## Crystals that contain manganese: calculated net spin moment per atom and density of states near the Fermi level

Using LDA in FLEUR, we computed the net spin moment per atom and density of states near the Fermi level of 9 crystals that contain manganese. The table summarizes what came out. Structural relaxation was done separately, with rev-vdW-DF2, ahead of the calculations reported here. The mean atomic mass in the table is not a calculated result. It follows directly from the formula.

| crystal | structure | mean atomic mass (u) | net moment per atom (μB) | DOS within 0.2 eV of the Fermi level (states/eV per atom) |
|---|---|---|---|---|
| MnFeSe2 | P-4m2 | 67.18 | 0.653 | 1.00 |
| Mn2BiP2 | P6_3/mmc | 76.16 | 0.838 | 0.82 |
| MnNiS2 | R3m | 44.44 | 0.484 | 0.78 |
| Mn2SbP2 | P6_3/mmc | 58.72 | 0.733 | 0.76 |
| MnSeS | P2/m | 55.32 | 0.863 | 0.64 |
| MnNiSe2 | R3m | 67.89 | 0.783 | 0.60 |
| MnNiTe2 | R3m | 92.21 | 0.824 | 0.50 |
| Mn2Ge2O5 | P-3m1 | 37.24 | 0.629 | 0.47 |
| MnSnS3 | R3m | 53.97 | 0.540 | 0.47 |

The table shows a positive tendency between net spin moment per atom and mean atomic mass. A larger net spin moment per atom mostly comes with a higher mean atomic mass. MnSeS and MnNiSe2 go against this tendency. The net spin moment per atom of MnSeS (0.863 μB) is larger than that of MnNiSe2 (0.783 μB), yet its mean atomic mass (55.32 u) is lower than the mean atomic mass of MnNiSe2 (67.89 u). Take MnNiS2 0.484 μB, MnNiSe2 0.783 μB, MnNiTe2 0.824 μB. Here one element steps down its group each time, and the net spin moment per atom goes up every time. The net spin moment per atom spans a range from 0.484 μB for MnNiS2 up to 0.863 μB for MnSeS.